Calculated values of maximum zone-centre phonon frequency without LO shift and band gap are given below for 10 crystals that contain cadmium. All were obtained with r2SCAN using VASP.

| crystal | structure | max. phonon at Γ, no LO shift (cm⁻¹) | band gap (eV) |
|---|---|---|---|
| Ba2CdWO6 | Fm-3m | 845.9 | 3.52 |
| MgCd3O4 | Pmmm | 504.2 | 0.42 |
| Cd4TeS3 | P-4m2 | 274.0 | 0.97 |
| Cd2TeS | R3m | 256.8 | 0.45 |
| Hf2Cd | I4/mmm | 142.2 | 0.00 |
| Cd3Te2Se | P-3m1 | 140.1 | 0.00 |
| BaCd2Sb2 | P-3m1 | 134.8 | 0.20 |
| CdAg | CsCl type | 132.1 | 0.00 |
| InCd3 | Cu3Au type | 117.9 | 0.00 |
| SmCd | CsCl type | 104.1 | 0.00 |

The band gap is mostly larger where the maximum zone-centre phonon frequency without LO shift is higher. This tendency is not followed by Hf2Cd and BaCd2Sb2. Although Hf2Cd has the higher maximum zone-centre phonon frequency without LO shift (142.2 cm⁻¹ against 134.8 cm⁻¹), its band gap is smaller (0.00 eV against 0.20 eV).